For 10 crystals that contain oxygen we calculated the band gap and maximum atomic spin moment with LDA+U in VASP. The values are set out in the following table. All structures were first relaxed at the PBE level.

| crystal | structure | band gap (eV) | max. spin moment of an atom (μB) |
|---|---|---|---|
| Nd2Hf2O7 | Fd-3m | 3.641 | 2.85 |
| NaGdO2 | I4_1/amd | 3.427 | 6.86 |
| NaCrO2 | C2/m | 2.742 | 2.95 |
| NiAs2O6 | P-31m | 2.039 | 1.81 |
| Li2MgMn3O8 | R-3m | 1.497 | 3.08 |
| ZnCoO2 | P3m1 | 0.812 | 2.73 |
| NaNiO2 | C2/m | 0.704 | 0.94 |
| TiTaO4 | P2_1/c | 0.000 | 0.78 |
| AlRuBi2O6 | I4/m | 0.000 | 0.76 |
| La2AlRuO6 | I4/m | 0.000 | 0.72 |

The maximum atomic spin moment ranges from 0.72 μB for La2AlRuO6 to 6.86 μB for NaGdO2. There is a general tendency for the band gap to be larger where the maximum atomic spin moment is larger.

Compare Li2MgMn3O8 with Nd2Hf2O7: maximum atomic spin moment 3.08 μB against 2.85 μB, band gap 1.497 eV against 3.641 eV. Here the larger maximum atomic spin moment comes with a smaller band gap, contrary to the tendency. Averaged over the 3 crystals that contain sodium, the maximum atomic spin moment is 3.58 μB. For the others the mean is 1.82 μB.